Below are calculated ionisation energy, electron affinity and band gap for 13 films that contain gallium. The values come from PBE calculations run in GPAW 26.7.0. Geometries were taken from a prior relaxation with LDA.

```
crystal                crystal structure                     film  ionisation energy (eV)  electron affinity (eV)  band gap (eV)
GaBP2(11-20)                         R3m                    3.5 Å                     5.5                    3.88          1.594
GaAl3As4(010)                         Cm                    9.9 Å                     5.4                    3.89          1.470
Ga3AsP2(11-20)                      P3m1                    5.8 Å                     5.2                    4.97          0.273
Ga3SbP2(11-20)                      P3m1                    6.0 Å                     5.1                    4.86          0.235
GaIn2AsP2(010)                      Imm2                   18.3 Å                     5.0                    4.00          0.956
AlGa2Sb3(11-20)                     P3m1                    4.3 Å                     4.9                    3.74          1.154
AlGaSbAs(11-20)                      R3m                    8.3 Å                     4.9                    4.08          0.805
GaAs(10-10)                            –  10 Å, As at the surface                     4.9                    3.80          1.093
Al2Ga2In2SbAs5(11-20)                  –   8 Å, Sb at the surface                     4.8                    3.79          1.020
GaBSbAs(11-20)                       R3m                    7.6 Å                     4.7                    4.11          0.617
Ga3As2N(10-10)                         –   10 Å, N at the surface                     4.7                    4.49          0.232
GaSb(11-20)                     wurtzite                   12.8 Å                     4.6                    3.86          0.732
Ga4BiSbP2(11-20)                       –   8 Å, Bi at the surface                     4.6                    3.74          0.834
```

In the table, Ga3As2N(10-10) has the smallest band gap, 0.232 eV, and GaBP2(11-20) the largest, 1.594 eV. A larger band gap mostly goes with a smaller electron affinity. Compare GaAl3As4(010) and Ga4BiSbP2(11-20): band gap 1.470 eV and 0.834 eV, electron affinity 3.89 eV and 3.74 eV. Despite the larger band gap, GaAl3As4(010) has the larger electron affinity. GaBP2(11-20) and Al2Ga2In2SbAs5(11-20) also depart from the trend. The band gap of GaBP2(11-20) is larger, 1.594 eV compared with 1.020 eV, but its electron affinity of 3.88 eV is larger than the 3.79 eV of Al2Ga2In2SbAs5(11-20).